We used Quantum ESPRESSO with PBE to calculate the volume per atom, Debye temperature and elastic constant C12 of 11 crystals with the half-Heusler structure. The table shows the values.

```
crystal,volume per atom (Å³),elastic Debye temperature (K),C12 (GPa)
VCoSi,13.25,600.4,128
VFeSb,16.22,363.7,99
HfNiSi,16.22,403.0,94
HfNiGe,16.85,366.1,92
NbFeSb,17.65,390.6,92
LiZnAs,17.70,374.1,31
CuPtSb,19.39,88.3,116
ScAuSn,22.98,262.6,69
YPdBi,25.37,231.1,56
YPtBi,25.53,220.5,61
YAuSn,25.53,239.0,58
```

The elastic constant C12 is highest for VCoSi and lowest for LiZnAs. In general, a higher elastic constant C12 goes with a smaller volume per atom, with some exceptions. For CuPtSb and HfNiGe the order is not as expected. CuPtSb has a higher elastic constant C12 (116 GPa against 92 GPa) and a larger volume per atom (19.39 Å³ against 16.85 Å³). For the 3 crystals that contain yttrium, the mean elastic constant C12 is 58 GPa, against 90 GPa for the rest.